### Crystals that contain oxygen and their Poisson's ratio and density

This covers 10 crystals that contain oxygen. For each one the table gives Poisson's ratio and density, calculated with MACE-MPA-0 in MACE 0.3.16.

| crystal | structure | Poisson's ratio | density (g/cm³) |
|---|---|---|---|
| MgAl4CdO8 | F-43m | 0.31 | 4.30 |
| LaMg2TaO6 | C2/m | 0.34 | 5.56 |
| MgZrO3 | R-3 | 0.29 | 4.50 |
| WMo2O9 | Cmmm | 0.25 | 4.61 |
| SrSnO3 | cubic perovskite | 0.25 | 6.09 |
| MgZn3Cd3O7 | Cm | 0.37 | 5.62 |
| LuGa2InO6 | R3 | 0.32 | 7.48 |
| GdV2BiO8 | I-4m2 | 0.36 | 5.65 |
| CaMg3CdO5 | Imm2 | 0.26 | 4.43 |
| In4GeO8 | C2/m | 0.27 | 5.96 |

MgAl4CdO8 has the lowest density here, 4.30 g/cm³. At the other end is LuGa2InO6, with 7.48 g/cm³. Density and Poisson's ratio don't seem related here. Neither one tells you much about the other.